Here the calculated net spin moment per atom, formation energy and volume per atom are shown for 14 crystals of four elements. The values come from PBE+U calculations carried out in VASP.

| crystal | net moment per atom (μB) | formation energy (eV/atom) | volume per atom (Å³) |
|---|---|---|---|
| Ba5V3Ni2O15 (P-3m1) | 0.12 | -2.582 | 13.7 |
| Fe2SnBiO6 (R3) | 0.10 | -1.722 | 12.7 |
| V2PbP4O14 (P-1) | 0.19 | -2.646 | 13.1 |
| CaLi2V2O7 (Cmcm) | 0.00 | -2.571 | 10.4 |
| RbCoW2O8 (C2/m) | 0.33 | -1.945 | 18.8 |
| CsNa7Co2O6 (C2/m) | 0.00 | -1.485 | 16.6 |
| MgNb2Cr2O9 (Cmc2_1) | 0.43 | -2.706 | 12.3 |
| KLiMnO2 (C2/m) | 0.00 | -1.867 | 14.1 |
| CaCrInF6 (P321) | 0.33 | -3.158 | 16.6 |
| Gd2MgIrO6 (P2_1/c) | 1.30 | -2.906 | 12.0 |
| Ba2SrCo3O6 (P6_322) | 0.00 | -2.015 | 18.4 |
| Mg3Mn3CoO8 (C2/m) | 0.27 | -2.280 | 10.5 |
| Ba3V2MnO9 (P6_3/mmc) | 0.33 | -2.828 | 13.8 |
| LiMg6MnO8 (P4/mmm) | 0.25 | -2.824 | 9.6 |

As a general tendency, the formation energy and the net spin moment per atom move in opposite directions: crystals whose formation energy is higher usually have a smaller net spin moment per atom. This does not hold for RbCoW2O8 and Ba5V3Ni2O15. Although RbCoW2O8 has the higher formation energy of the two (-1.945 eV/atom against -2.582 eV/atom), its net spin moment per atom is larger, at 0.33 μB against 0.12 μB. The two ends of the formation energy column are CsNa7Co2O6, whose value of -1.485 eV/atom is the highest, and CaCrInF6, whose value of -3.158 eV/atom is the lowest. The 4 crystals that contain cobalt have a mean formation energy of -1.931 eV/atom, against -2.581 eV/atom for the rest. The calculations describe the crystals as given, but they do not establish that all of them can be made. Some have so far existed only on paper.